# Band gap, density, maximum zone-centre phonon frequency without LO shift and bulk modulus in a set of crystals of space group R-3m

The table below gives the band gap, density, maximum zone-centre phonon frequency without LO shift and bulk modulus of 9 crystals of space group R-3m. I calculated all values with WC in SIESTA 5.4.2.

```
crystal,band gap (eV),density (g/cm³),"max. phonon at Γ, no LO shift (cm⁻¹)",bulk modulus (GPa)
Na4HgAs2,0.538,3.766,248,22.7
KPb3,0.000,8.565,141,23.1
In2BrCl,0.988,4.394,124,23.7
Sr2AsBr,1.422,4.269,160,32.5
LiSbSe2,0.549,5.218,270,46.2
LuTeF,0.206,7.868,435,65.7
Pb2SO,0.000,9.003,285,81.5
TiCuO2,0.000,5.422,682,169.7
ScInN2,1.839,6.497,576,189.6
```

ScInN2 has the highest bulk modulus in the table, at 189.6 GPa, while Na4HgAs2 has the lowest, at 22.7 GPa. As a tendency, the bulk modulus and the maximum zone-centre phonon frequency without LO shift rise together: the crystals whose bulk modulus is higher are mostly those whose maximum zone-centre phonon frequency without LO shift is higher. In2BrCl does not fit this tendency: its bulk modulus is higher than that of Na4HgAs2 (23.7 GPa against 22.7 GPa), yet its maximum zone-centre phonon frequency without LO shift is lower (124 cm⁻¹ against 248 cm⁻¹).